The table below lists the minimum direct gap and ionisation energy of 8 sheets that contain oxygen, all calculated with HSE06@PBE in GPAW. We did not relax the structures again here. They come from an earlier relaxation with PBE+D3(BJ).

```
crystal           form  minimum direct gap (eV)  ionisation energy (eV)
SnO           3 layers                      2.9                     5.6
CaCdH4O4  single layer                      4.5                     5.9
WO2           4 layers                      2.3                     6.5
TeO2          2 layers                      3.4                     6.6
AgNO2     single layer                      3.5                     7.4
Hg3B2O6       2 layers                      4.6                     7.9
HfO2          3 layers                      6.7                     9.1
AsPO4         3 layers                      6.0                    10.0
```

If you sort by ionisation energy, you will see the minimum direct gap climb along with it for most of the crystals, though not for every one. An exception to watch for is TeO2. Its ionisation energy of 6.6 eV is above the 5.9 eV of CaCdH4O4, and still its minimum direct gap (3.4 eV) is smaller than that of CaCdH4O4 (4.5 eV).